**Calculated volume per atom and maximum atomic spin moment of crystals that contain oxygen**

Below are the volume per atom and maximum atomic spin moment of 7 crystals that contain oxygen. They come from PBE+U calculations in VASP 6.6.1. The mean atomic mass comes from the chemical formula, not from the calculations.

| crystal | structure | volume per atom (Å³) | mean atomic mass (u) | max. spin moment of an atom (μB) |
|---|---|---|---|---|
| Ca2CdCo3O6 | Fmmm | 13.51 | 38.8 | 2.6 |
| Eu2CoMoO6 | Immm | 12.69 | 55.5 | 6.7 |
| LiVTe3O12 | P2 | 12.64 | 37.2 | 0.0 |
| Y2NiSi4O12 | C2/m | 12.64 | 28.5 | 1.8 |
| LaCr3CuO8 | P3m1 | 12.57 | 37.4 | 2.6 |
| K2NaV6O13 | C2/m | 12.15 | 27.9 | 1.5 |
| LaMn3B4O12 | R32 | 10.81 | 26.9 | 4.1 |

Crystals with a larger volume per atom tend to have a higher mean atomic mass. Compare Y2NiSi4O12 with LaCr3CuO8. The volume per atom of Y2NiSi4O12 is larger, at 12.64 Å³ against 12.57 Å³. But its mean atomic mass is lower, at 28.5 u against 37.4 u.